### Crystals with the half-Heusler structure that contain germanium and their density of states near the Fermi level, Fermi velocity, formation energy and lattice parameter a

VASP 6.6.1 was used with PBEsol for all entries. The table holds density of states near the Fermi level, Fermi velocity, formation energy and lattice parameter a. It covers 8 crystals with the half-Heusler structure that contain germanium.

| crystal | DOS within 0.2 eV of the Fermi level (states/eV per atom) | mean Fermi velocity (×10⁵ m/s) | formation energy (eV/atom) | a (Å) |
|---|---|---|---|---|
| NiGeC | 0.380 | 5.539 | 1.02 | 5.1750 |
| PtIrGe | 0.313 | 9.815 | −0.25 | 5.7520 |
| CoSiGe | 0.422 | 6.583 | −0.35 | 5.4487 |
| AlCuGe | 0.210 | 7.543 | 0.07 | 5.8310 |
| AlAgGe | 0.234 | 8.347 | 0.11 | 6.1148 |
| InCuGe | 0.266 | 9.210 | 0.23 | 6.1684 |
| InAuGe | 0.362 | 9.127 | 0.09 | 6.3942 |
| NiReGe | 1.587 | 1.498 | 0.48 | 5.5883 |

Among these crystals, InAuGe has the largest lattice parameter a. NiGeC has the smallest one. There is a trend here. Where the Fermi velocity is higher, the lattice parameter a is mostly larger as well. Not every pair fits. PtIrGe has the higher Fermi velocity, 9.815 ×10⁵ m/s compared with 8.347 ×10⁵ m/s for AlAgGe. Its lattice parameter a, 5.7520 Å, is smaller than the 6.1148 Å of AlAgGe.